For 7 crystals of space group Cc, we calculate the formation energy and band gap with LDA, running the calculations in Quantum ESPRESSO 7.5, and collect the results in the table below. The formula alone fixes the mean atomic mass, so this column is not a computed result. Calculations with LDA usually underestimate band gaps compared with measurement.

| crystal | formation energy (eV/atom) | mean atomic mass (u) | band gap (eV) |
|---|---|---|---|
| In2Te3 | -0.243 | 122 | 0.34 |
| Al2Te3 | -0.380 | 87 | 1.08 |
| BaSeS | -1.483 | 83 | 0.86 |
| HfWO5 | -2.998 | 63 | 1.99 |
| ZrWO5 | -2.953 | 51 | 2.16 |
| MgZn2S3 | -1.093 | 42 | 2.46 |
| Li2SiGeO5 | -2.541 | 22 | 4.25 |

Where the band gap is larger, the mean atomic mass tends to be lower. With a band gap of 1.08 eV, Al2Te3 outranks BaSeS at 0.86 eV. Its mean atomic mass, however, comes out higher: 87 u for Al2Te3 against 83 u for BaSeS. Among the crystals, 3 contain oxygen. Their mean band gap is 2.80 eV, against 1.19 eV for all the others.